Formation energy and lattice parameter a in crystals of space group P4mm

Calculations with rVV10 in the unnamed plane-wave code gave the formation energy and lattice parameter a of 15 crystals of space group P4mm. The table shows the results.

```
crystal     formation energy (eV/atom)  a (Å)
SnPbO2                         -1.3534  3.966
GeSnO2                         -1.3187  3.773
ZnSnO2                         -1.2568  3.920
MgCd3Sn2O6                     -1.2320  4.138
ZnCd3Sn2O6                     -1.0301  4.132
CuSnO2                         -0.9557  3.883
CdCu2SiO4                      -0.8179  3.719
Cd4TeSeS2                      -0.4692  3.916
Cd2TeSe                        -0.3557  4.065
GeSnS2                         -0.3506  4.829
CdPbSe2                        -0.3120  5.365
GePbSe2                        -0.2210  5.172
GeSnSe2                        -0.1813  5.096
ZnGeSe2                        -0.0937  5.018
GeSnTe2                         0.0238  5.419
```

The formation energy ranges from -1.3534 eV/atom for SnPbO2 to 0.0238 eV/atom for GeSnTe2. The lattice parameter a and the formation energy tend to rise together. A larger lattice parameter a usually goes with a higher formation energy. An exception is SnPbO2. Its lattice parameter a of 3.966 Å is larger than the 3.719 Å of CdCu2SiO4. Its formation energy of -1.3534 eV/atom is lower than the -0.8179 eV/atom of CdCu2SiO4. The lattice parameter a of ZnSnO2 (3.920 Å) is close to that of Cd4TeSeS2 (3.916 Å). The formation energy is not. It is -1.2568 eV/atom for ZnSnO2 and -0.4692 eV/atom for Cd4TeSeS2. Among these crystals, 7 contain oxygen. Their mean formation energy is -1.1378 eV/atom. For the rest it is -0.2450 eV/atom.